This covers 9 films that contain oxygen. For each one the table gives surface energy and work function, calculated with PBEsol in VASP 6.6.1.

```
crystal	crystal structure	film	surface energy (J/m²)	work function (eV)
CuScO2(10-10)	R-3m	3.7 Å	2.153	4.535
CoO(001)	rock salt	4.2 Å	0.576	4.582
LiVO2(11-20)	R-3m	4.1 Å	1.511	3.101
Li2CuO2(010)	Immm	3.7 Å	0.674	2.814
PtRhO4(010)	Cmmm	9.6 Å	1.092	6.560
CdPdO3(010)	Cc	7.1 Å	0.517	6.238
Ca4Bi2O(100)	I4/mmm	11.7 Å	0.920	3.318
Ti2SO(010)	Imm2	9.2 Å	1.859	3.653
TiWO4(100)	I-4m2	3.9 Å	0.923	4.069
```

In this set, work function and surface energy look unrelated. PtRhO4(010) has the largest work function, at 6.560 eV. Li2CuO2(010) has the smallest, at 2.814 eV.